### Calculated effective electron mass and effective hole mass for crystals of space group P3m1

The table below lists effective electron mass and effective hole mass for 10 crystals of space group P3m1, calculated with LDA in FLEUR. Geometries come from an earlier relaxation with PBEsol. Mean atomic mass is taken from the formula and is not an output of the calculations.

```
crystal   electron mass (mₑ)  hole mass (mₑ)  mean atomic mass (u)
MgCdTe2                0.101             0.3                    98
BeCdSeS                0.177             0.4                    58
BaAlGeH                0.247             0.6                    59
Si2SnC3                0.315             0.5                    35
NaLi5As2               0.333             0.4                    26
YScGaN3                0.352             0.6                    41
YAlInN3                0.424             0.7                    45
LaAlInN3               0.458             0.6                    54
ScAlInN3               0.519             0.7                    38
YScO3                  0.960             0.9                    36
```

Effective electron mass is largest for YScO3 (0.960 mₑ) and smallest for MgCdTe2 (0.101 mₑ). Effective hole mass generally follows effective electron mass: crystals whose effective electron mass is larger mostly have a larger effective hole mass. NaLi5As2 and BaAlGeH run against this tendency. NaLi5As2 has the larger effective electron mass, 0.333 mₑ against 0.247 mₑ, yet its effective hole mass is smaller: 0.4 mₑ against 0.6 mₑ. In the series ScAlInN3 0.519 mₑ, YAlInN3 0.424 mₑ, LaAlInN3 0.458 mₑ, only one element changes, but effective electron mass neither rises nor falls throughout.

Whether each of these crystals can actually be made is not settled by calculations of this kind. Some of them exist only on paper.